The table below lists the ionisation energy, minimum direct gap and electron affinity of 8 films that contain sulfur. I calculated all values with PBE0@PBE in GPAW. The crystal structures used here had already been relaxed with PBE.

| crystal | crystal structure | film | ionisation energy (eV) | minimum direct gap (eV) | electron affinity (eV) |
|---|---|---|---|---|---|
| PtS(101) | P4_2/mmc | 15.3 Å | 6.75 | 2.156 | 4.59 |
| CdPbSeS(11-20) | R3m | 8.5 Å | 6.24 | 3.329 | 3.05 |
| NaYS2(11-20) | R-3m | 6.0 Å | 5.60 | 3.642 | 1.95 |
| CdZnS2(11-20) | R3m | 6.0 Å | 7.09 | 3.731 | 3.36 |
| Mg3TeSeS(11-20) | P3m1 | 8.6 Å | 6.61 | 3.771 | 2.84 |
| BaSrS2(001) | – | 12 Å, Ba at the surface | 4.87 | 3.919 | 0.95 |
| MgZnSeS(11-20) | P3m1 | 12.1 Å | 7.12 | 4.047 | 3.08 |
| La2SO2(11-20) | P-3m1 | 10.2 Å | 5.26 | 4.536 | 0.87 |

Crystals with a higher ionisation energy mostly have a larger electron affinity as well. The tendency does not hold for MgZnSeS(11-20) and PtS(101). The ionisation energy of MgZnSeS(11-20) is 7.12 eV and that of PtS(101) is 6.75 eV, but the electron affinity of MgZnSeS(11-20), 3.08 eV, is smaller than the 4.59 eV of PtS(101).